# Computed electron affinity and band gap for sheets that contain sulfur

Calculated values of the electron affinity and band gap are reported for 6 sheets that contain sulfur. SIESTA was used throughout, with LDA as the method. The structures used here were obtained from a preceding relaxation with rVV10.

```
crystal           form  electron affinity (eV)  band gap (eV)
SnS2          2 layers                    5.59            1.2
Sb4Se3S3  single layer                    4.74            0.7
Bi4Se3S3  single layer                    4.67            1.0
MoS2          2 layers                    4.63            1.1
Ge2SeS    single layer                    3.62            1.4
In2SiS3       2 layers                    3.06            1.9
```

The smallest electron affinity is obtained for In2SiS3, with 3.06 eV, and the largest for SnS2, with 5.59 eV. In most cases, the electron affinity is smaller where the band gap is larger. An exception is found for SnS2 and Bi4Se3S3. The band gap of SnS2 is larger (1.2 eV against 1.0 eV), yet its electron affinity is larger (5.59 eV against 4.67 eV).